Calculated lattice parameter a and formation energy of crystals of space group P-3m1 that contain sulfur

Listed below are 12 crystals of space group P-3m1 that contain sulfur together with their lattice parameter a and formation energy. These values were obtained from PBE calculations in Quantum ESPRESSO.

```
crystal    a (Å)  formation energy (eV/atom)
VCuS2      3.508                     -0.5503
Bi2SbTe2S  4.654                     -0.0467
Pb3Te2S    4.504                     -0.4422
Ti2InS3    3.476                     -1.1057
Y2SbTe2S   3.977                     -1.0403
NaCu4S4    3.827                     -0.3772
Nb4BCS2    3.337                     -0.8868
In3Te2S    4.291                     -0.3155
Hf2InS3    3.637                     -1.1739
GeSn2S3    4.037                     -0.3397
AlInCu2S4  3.737                     -0.5217
SbAs2Te2S  3.835                      0.1476
```

- As a rule, though not without exceptions, the crystals with the higher formation energy are also those with the larger lattice parameter a.
- The tendency is not followed by SbAs2Te2S and Pb3Te2S. Here SbAs2Te2S has the higher formation energy, 0.1476 eV/atom compared with -0.4422 eV/atom, while its lattice parameter a of 3.835 Å is smaller than the value of 4.504 Å for Pb3Te2S.
- At 0.1476 eV/atom, the formation energy of SbAs2Te2S is the highest in this set. That of Hf2InS3, at -1.1739 eV/atom, is the lowest.
- Separating the 5 crystals that contain tellurium from the rest gives mean formation energies of -0.3394 eV/atom and -0.7079 eV/atom, respectively.